Calculated substitution energy, change in volume per atom and distance to the site's neighbours for 16 iodine-doped crystals follow. Method: SevenNet-l3i5, program: SevenNet.

```
crystal       crystal structure                                                               defect  substitution energy (eV)  change in volume (%)  mean distance to neighbours (Å)
BeCdTeSe                   P3m1                                            I-doped, cell of 36 atoms                      0.42                  1.26                            2.578
Li2Se              antifluorite                                            I-doped, cell of 48 atoms                      0.69                  1.40                            2.875
MnCdTe2                    Cmmm                                            I-doped, cell of 32 atoms                     -0.25                  2.17                            3.172
Sn4TeSe2S5                   Cm                                            I-doped, cell of 24 atoms                     -0.20                  3.03                            3.117
TaSnS2                 P6_3/mmc                                            I-doped, cell of 32 atoms                      1.66                  2.85                            2.811
MgTe2                      Pa-3                                            I-doped, cell of 24 atoms                     -0.13                  0.43                            3.039
ZnGeCS               I2_12_12_1                                            I-doped, cell of 32 atoms                      1.51                  2.63                            2.686
ThBaTe4                    C2/m                                            I-doped, cell of 36 atoms                     -0.15                  0.85                            3.309
Pb4SeS3                    Pmmm                                            I-doped, cell of 32 atoms                      0.33                  2.00                            3.233
Mg4TeS3                    P3m1                                            I-doped, cell of 32 atoms                     -0.32                  0.51                            2.869
Ga2TeS2                  I4_1md                                            I-doped, cell of 30 atoms                     -0.08                  0.79                            2.697
LaTe                  rock salt                                            I-doped, cell of 32 atoms                      0.86                 -0.03                            3.308
MgTe                   wurtzite  I-doped, −0.5% biaxial strain in the (0001) plane, cell of 36 atoms                     -0.04                  0.26                            3.024
Te                       P3_121                                            I-doped, cell of 27 atoms                     -0.15                  1.72                            3.172
Ca6As2Br3Cl3              P-4m2                                            I-doped, cell of 28 atoms                      1.19                  2.14                            3.122
Cd3TeS2                  Cmc2_1                                            I-doped, cell of 36 atoms                     -0.29                  0.31                            3.032
```

Sorting by substitution energy gives no recognisable pattern in distance to the site's neighbours. I-doped ThBaTe4 has the largest distance to the site's neighbours, 3.309 Å. I-doped BeCdTeSe has the smallest, 2.578 Å.

Neutral defects only. Each energy assumes atoms are exchanged with the pure elements.